The table below lists the distance to the site's neighbours and change in volume per atom of 9 point defects in crystals that contain germanium, as I calculated them with PET-OMat-S in UPET.

\begin{tabular}{lrrrr}
\hline
crystal & crystal structure & defect & mean distance to neighbours (Å) & change in volume (\%) \\
\hline
Ni2Pd4Ge3 & Amm2 & 6.25\% Li & 2.55 & -0.488 \\
GeSn & P3m1 & Ti-doped, cell of 24 atoms & 2.66 & -2.064 \\
Mg4SiGe & R-3m & 25\% Li, +1.6\% biaxial strain in the (0001) plane & 2.77 & -1.626 \\
MgGeO3 & R-3 & 16.7\% S & 2.55 & 20.749 \\
Ni2Pd2SiGe3 & Pm & 25\% Mn, +3\% biaxial strain in the (001) plane & 2.68 & 0.853 \\
Si11Ge3 & Cm & Bi-doped, cell of 28 atoms & 2.69 & 2.428 \\
Pt3Ge2 & Cmcm & 25\% Bi & 2.80 & 7.319 \\
Si2GeSn & Pm & Pb-doped, +1.5\% biaxial strain in the (010) plane, cell of 32 atoms & 2.68 & 0.279 \\
Si4Ge7Sn & P3m1 & Bi-doped, cell of 36 atoms & 2.82 & 2.298 \\
\hline
\end{tabular}

I split the table into the 5 crystals that contain silicon and the others. The mean distance to the site's neighbours is 2.73 Å for the first group and 2.64 Å for the second. In these data the change in volume per atom shows no clear dependence on the distance to the site's neighbours.